Calculated density of states near the Fermi level and work function of films with (110) faces

Below are density of states near the Fermi level and work function for 7 films with (110) faces, as obtained from calculations with rMS-RPBEl in VASP. Prior to these calculations, all structures had been relaxed with r2SCAN.

| crystal | crystal structure | film | DOS within 0.2 eV of the Fermi level (states/eV per atom) | work function (eV) |
|---|---|---|---|---|
| Nb8In(110) | I4/mmm | 13.9 Å | 1.1 | 4.35 |
| Ta8Au(110) | I4/mmm | 20.4 Å | 0.9 | 4.65 |
| Ag4TeSe5(110) | I4/m | 18.5 Å | 0.5 | 4.67 |
| Mn2Al(110) | I4/mmm | 9.7 Å | 0.8 | 4.70 |
| TiSi2(110) | Fddd | 6.2 Å | 0.4 | 4.78 |
| FeSi(110) | CsCl type | 17.4 Å | 0.2 | 4.83 |
| VO2(110) | rutile | 12.8 Å | 0.3 | 5.36 |

The work function ranges from 4.35 eV for Nb8In(110) to 5.36 eV for VO2(110). Density of states near the Fermi level and work function tend to move in opposite directions here. Crystals with a higher density of states near the Fermi level mostly show a smaller work function. Mn2Al(110) and Ag4TeSe5(110) do not follow this tendency. Mn2Al(110) has the higher density of states near the Fermi level (0.8 states/eV per atom against 0.5 states/eV per atom), but its work function is larger (4.70 eV against 4.67 eV).